For 10 crystals with the antifluorite structure, the band gaps were calculated with PBE, using FLEUR MaX-R8.1, and the results are collected in the table. Mean atomic masses were worked out from the formulas and do not depend on the method of calculation.

| crystal | band gap (eV) | mean atomic mass (u) |
|---|---|---|
| Li2S | 3.39 | 15.3 |
| Na2S | 2.46 | 26.0 |
| K2S | 2.32 | 36.8 |
| Mg2Ge | 0.16 | 40.4 |
| K2Se | 2.09 | 52.4 |
| Al2Pd | 0.00 | 53.5 |
| Mg2Sn | 0.00 | 55.8 |
| Mg2Pb | 0.00 | 85.3 |
| Zn2Pt | 0.00 | 108.6 |
| Hf2Pd | 0.00 | 154.5 |

The band gap decreases step by step in the series Li2S 3.39 eV, Na2S 2.46 eV, K2S 2.32 eV, in which one element descends through its group. The mean atomic mass and the band gap move mostly in opposite directions: a higher mean atomic mass usually goes with a smaller band gap.

The tendency does not hold for K2Se compared with Mg2Ge. With 52.4 u its mean atomic mass is higher than the 40.4 u of Mg2Ge, while its band gap of 2.09 eV is larger than 0.16 eV. If only the 3 crystals that contain sulfur are taken, the mean band gap is 2.72 eV. For the crystals that remain it is 0.32 eV.